# Formation energy and volume per atom across crystals that contain copper

We calculated formation energy and volume per atom for 7 crystals that contain copper with PBEsol, using GPAW 26.7.0. The table gives the results. The mean atomic mass is derived from the formula rather than computed.

| crystal | structure | formation energy (eV/atom) | volume per atom (Å³) | mean atomic mass (u) |
|---|---|---|---|---|
| LiCu3 | Cu3Au type | -0.008 | 11.579 | 49 |
| GaInCu2S4 | I-4 | -0.567 | 19.676 | 55 |
| Cs2GaCuCl6 | Fm-3m | -1.404 | 24.152 | 61 |
| Cs2Cu2Br3Cl3 | Fmm2 | -1.157 | 27.521 | 74 |
| TaCu3Se2S2 | Cmm2 | -0.558 | 21.102 | 74 |
| TiNb2Cu6Pt | P4mm | -0.082 | 13.447 | 81 |
| GaCuHg2Se3S | Cm | -0.354 | 24.298 | 100 |

Where the formation energy is higher, the volume per atom is mostly smaller. An exception: the formation energy of GaCuHg2Se3S is higher than that of GaInCu2S4 (-0.354 eV/atom against -0.567 eV/atom), whereas its volume per atom is larger (24.298 Å³ against 19.676 Å³). The volume per atom ranges from 11.579 Å³ for LiCu3 to 27.521 Å³ for Cs2Cu2Br3Cl3.